## Band gap, ionisation energy and electron affinity of films that contain selenium

SIESTA calculations at the LDA level gave the band gap, ionisation energy and electron affinity of the 6 films that contain selenium listed here. Before these calculations, each structure was relaxed with HSE06.

```json
[
  {"crystal": "ZnInAsSe(11-20)", "crystal structure": "R3m", "film": "12.5 Å", "band gap (eV)": 1.02, "ionisation energy (eV)": 5.36, "electron affinity (eV)": 4.3},
  {"crystal": "Mg2CdSe3(010)", "crystal structure": "Cc", "film": "12.7 Å", "band gap (eV)": 2.12, "ionisation energy (eV)": 6.35, "electron affinity (eV)": 4.2},
  {"crystal": "Zn2Cd2SeS3(11-20)", "crystal structure": "R3m", "film": "8.0 Å", "band gap (eV)": 1.91, "ionisation energy (eV)": 6.01, "electron affinity (eV)": 4.1},
  {"crystal": "CdSn4Se5(110)", "crystal structure": "I4/m", "film": "13.2 Å", "band gap (eV)": 0.48, "ionisation energy (eV)": 4.47, "electron affinity (eV)": 4.0},
  {"crystal": "SnPb4TeSe4(010)", "crystal structure": "R3m", "film": "4.3 Å", "band gap (eV)": 1.27, "ionisation energy (eV)": 4.75, "electron affinity (eV)": 3.5},
  {"crystal": "MgSnPbSe3(11-20)", "crystal structure": "P3m1", "film": "4.1 Å", "band gap (eV)": 1.78, "ionisation energy (eV)": 5.13, "electron affinity (eV)": 3.4}
]
```

The band gap ranges from 0.48 eV for CdSn4Se5(110) to 2.12 eV for Mg2CdSe3(010). Where the ionisation energy is higher, the band gap is mostly larger as well. Compare ZnInAsSe(11-20) and SnPb4TeSe4(010): the ionisation energy is 5.36 eV against 4.75 eV, the band gap 1.02 eV against 1.27 eV, so ZnInAsSe(11-20) combines a higher ionisation energy with a band gap that is smaller.